This table gives calculated band gaps for 15 crystals with the cubic perovskite structure that contain oxygen. The calculations used PW91 and were run in GPAW 26.7.0. The geometries used here had been relaxed with PBEsol first. No calculation was needed for the mean atomic mass. It is fixed by each formula.

```json
[
  {"crystal": "SnPbO3", "band gap (eV)": 1.5, "mean atomic mass (u)": 75},
  {"crystal": "PbZrO3", "band gap (eV)": 2.4, "mean atomic mass (u)": 69},
  {"crystal": "SrSnO3", "band gap (eV)": 1.4, "mean atomic mass (u)": 51},
  {"crystal": "SrZrO3", "band gap (eV)": 3.4, "mean atomic mass (u)": 45},
  {"crystal": "CaTiO3", "band gap (eV)": 1.9, "mean atomic mass (u)": 27},
  {"crystal": "SrTiO3", "band gap (eV)": 1.9, "mean atomic mass (u)": 37},
  {"crystal": "CaHfO3", "band gap (eV)": 3.7, "mean atomic mass (u)": 53},
  {"crystal": "SrNbO3", "band gap (eV)": 0.0, "mean atomic mass (u)": 46},
  {"crystal": "HfPbO3", "band gap (eV)": 2.5, "mean atomic mass (u)": 87},
  {"crystal": "InWO3", "band gap (eV)": 0.0, "mean atomic mass (u)": 69},
  {"crystal": "BaNbO3", "band gap (eV)": 0.0, "mean atomic mass (u)": 56},
  {"crystal": "BaTaO3", "band gap (eV)": 0.0, "mean atomic mass (u)": 73},
  {"crystal": "BiFeO3", "band gap (eV)": 0.0, "mean atomic mass (u)": 63},
  {"crystal": "TiBiO3", "band gap (eV)": 0.0, "mean atomic mass (u)": 61},
  {"crystal": "SrHfO3", "band gap (eV)": 3.8, "mean atomic mass (u)": 63}
]
```

Going down the group, the band gap rises at each step: SrTiO3 1.9 eV, SrZrO3 3.4 eV, SrHfO3 3.8 eV. The band gap does not follow the mean atomic mass in any clear way. The 3 crystals that contain hafnium have a mean band gap of 3.3 eV, the rest one of 1.0 eV.

Band gaps calculated with PW91 are usually smaller than measured ones.